Density and volume per atom for crystals that contain chromium

Calculations with MACE-MPA-0 in MACE gave the density and volume per atom shown here. The set covers 12 crystals that contain chromium. Mean atomic mass comes from the formula, not from the calculations.

```
crystal             density (g/cm³)  mean atomic mass (u)  volume per atom (Å³)
TaNb3Cr8 (P3m1)                8.61                  73.0                  14.1
CrAuSe2 (P-3m1)                8.29                 101.7                  20.4
VCrAs2 (Pmc2_1)                6.94                  63.2                  15.1
Cr3Si (Fm-3m)                  6.73                  46.0                  11.4
CrInO3 (Pna2_1)                6.42                  43.0                  11.1
TiCrN2 (R-3m)                  5.96                  32.0                   8.9
YCrO3 (R-3c)                   5.46                  37.8                  11.5
Cr3Ag2TeS6 (P-62m)             5.43                  57.6                  17.6
TiCrSi2 (Imm2)                 4.95                  39.0                  13.1
CrB4 (Immm)                    4.20                  19.0                   7.5
Ca2CrO4 (I4/mmm)               3.81                  28.0                  12.2
Cr4AlCuS8 (F-43m)              3.74                  39.6                  17.6
```

Of all entries, CrAuSe2 shows the largest volume per atom, 20.4 Å³. At the other end is CrB4, with 7.5 Å³. In most cases, where the volume per atom is larger, the mean atomic mass is higher. Compare TiCrSi2 and Cr3Si. TiCrSi2 has the larger volume per atom, 13.1 Å³ against 11.4 Å³. Its mean atomic mass, 39.0 u, is still lower than the 46.0 u of Cr3Si. Likewise, Ca2CrO4 does not follow the tendency when set against CrInO3. Its volume per atom is 12.2 Å³, while CrInO3 has 11.1 Å³. So Ca2CrO4 has the larger volume per atom. Its mean atomic mass of 28.0 u is still lower than the 43.0 u of CrInO3.